The table below gives elastic constant C11 and volume per atom for 15 crystals of space group P4/mmm, all calculated with PBE using VASP 6.6.1.

```
crystal    C11 (GPa)  volume per atom (Å³)
CsRbAu2           21                 39.33
Ca6AsPCl6         89                 27.13
Cd2TeS            90                 25.05
MgHgS2           116                 20.05
NbAl             302                 16.81
Zn2CuAg          113                 14.61
ZrSnPb2O6        257                 14.37
LiHgO            127                 13.91
CoPt             424                 13.49
Co2RhRu          433                 12.29
YAlN2            355                 12.25
Sc3GaN4          398                 11.18
Sc3AlN4          419                 10.90
HfVN2            449                 10.54
ScBN2            432                  9.41
```

Where the volume per atom is larger, the elastic constant C11 is usually lower. One case against the trend: for Co2RhRu the volume per atom is 12.29 Å³ and the elastic constant C11 is 433 GPa, for Sc3AlN4 the volume per atom is 10.90 Å³ and the elastic constant C11 is 419 GPa. The larger volume per atom here comes with the higher elastic constant C11. Elastic constant C11 ranges from 21 GPa for CsRbAu2 up to 449 GPa for HfVN2. Averaged over the 5 crystals that contain nitrogen, the elastic constant C11 is 411 GPa, against 197 GPa for the rest.